The table below lists the density of states near the Fermi level and formation energy I have calculated so far for 10 crystals that contain tellurium, using PBEsol in VASP. I list the mean atomic mass for reference. It comes from the chemical formula, not from the calculations.

```
crystal,structure,DOS within 0.2 eV of the Fermi level (states/eV per atom),mean atomic mass (u),formation energy (eV/atom)
Cd3SnTe4,Pm-3m,0.2,120.8,-0.28
ZnSnTe2,R-3m,0.3,109.8,-0.21
KNdTe2,R-3m,1.7,109.6,-1.33
ZnHgTeS,P4/mmm,0.3,106.4,-0.06
GaCuTe2,I4_1/amd,0.5,97.1,-0.09
In2Co3Te2,R-3m,1.0,94.5,0.02
Mn3Te2Se,P-3m1,0.7,83.2,-0.04
CrMoTe2C2,P2/m,0.5,71.2,0.72
Al4Te3,R-3m,0.4,70.1,-0.12
Ti2P4Te,P-6m2,0.5,49.6,0.06
```

Broadly, a crystal with a higher mean atomic mass has a lower formation energy in these results. I note an exception in In2Co3Te2 compared with Al4Te3: its mean atomic mass is higher (94.5 u versus 70.1 u), while its formation energy is higher (0.02 eV/atom versus −0.12 eV/atom).

Among these results, KNdTe2 has the lowest formation energy (−1.33 eV/atom) and CrMoTe2C2 the highest formation energy (0.72 eV/atom). I compared CrMoTe2C2 and Al4Te3, whose mean atomic mass is almost the same at 71.2 u and 70.1 u. Their formation energy, however, is clearly different, 0.72 eV/atom for the first and −0.12 eV/atom for the second.